## Ionisation energy, electron affinity, minimum direct gap and mean nearest-neighbour distance of films with (110) faces that contain oxygen

Calculated values of the ionisation energy, electron affinity, minimum direct gap and mean nearest-neighbour distance follow for 9 films with (110) faces that contain oxygen. The method is r2SCAN, and the program is VASP.

```
crystal       crystal structure    film  ionisation energy (eV)  electron affinity (eV)  minimum direct gap (eV)  mean nearest-neighbour distance (Å)
LaVO4(110)             I4_1/amd   5.3 Å                     7.4                     3.7                     3.71                                 1.82
TaAlO4(110)              I4_1md   9.2 Å                     8.3                     4.7                     3.54                                 1.87
Zn3SO2(110)              Cmc2_1   5.1 Å                     6.5                     4.0                     2.49                                 1.97
Zn2CdO3(110)             I4/mmm   4.5 Å                     5.1                     4.2                     1.80                                 2.12
LiInO2(110)            I4_1/amd   4.6 Å                     5.2                     3.7                     1.73                                 2.02
SnO2(110)                rutile  13.5 Å                     7.8                     6.5                     1.43                                 2.03
K2O(110)           antifluorite   6.7 Å                     2.6                     1.3                     1.41                                 2.68
TaRhO4(110)              I4_1md   9.5 Å                     6.8                     6.0                     0.89                                 1.92
CdO(110)            zinc blende   9.0 Å                     5.8                     5.0                     0.75                                 2.15
```

A larger mean nearest-neighbour distance generally goes with a smaller minimum direct gap. Zn2CdO3(110) and TaRhO4(110) run against this tendency. Zn2CdO3(110) has the larger mean nearest-neighbour distance, 2.12 Å against 1.92 Å, but its minimum direct gap, 1.80 eV, is larger than the 0.89 eV of TaRhO4(110). The minimum direct gap ranges from 0.75 eV for CdO(110) to 3.71 eV for LaVO4(110).